Band gaps of crystals that contain antimony

VASP calculations with rSCAN gave the band gaps of the 9 crystals that contain antimony set out in the table. The geometries used here come from an earlier relaxation with PBEsol. The column of mean atomic mass comes from the chemical formula, not from the calculations.

```
crystal            band gap (eV)  mean atomic mass (u)
GaAlSb2 (P3m1)               0.5                  85.1
B2SbAs (R3m)                 0.8                  54.6
Ga5InSb3As3 (Cm)             0.0                  87.8
Y3SbO6 (R3)                  3.3                  48.4
SnBiSbTe4 (I-4m2)            0.0                 137.1
AuSb3 (P4/mmm)               0.0                 140.6
MnCuSb (I-4m2)               0.0                  80.1
Ga3Sb2As (I-4m2)             0.3                  87.9
In5SbAs3P (P1)               0.2                  95.2
```

On the whole, crystals with a higher mean atomic mass have a smaller band gap. The tendency is not without exceptions. Compare Ga3Sb2As and MnCuSb. Although Ga3Sb2As has the higher mean atomic mass (87.9 u, with 80.1 u for MnCuSb), its band gap is larger, at 0.3 eV against 0.0 eV. A further case: In5SbAs3P has a higher mean atomic mass than Ga5InSb3As3 (95.2 u as opposed to 87.8 u), and yet the band gap of In5SbAs3P, 0.2 eV, is larger than that of Ga5InSb3As3, 0.0 eV.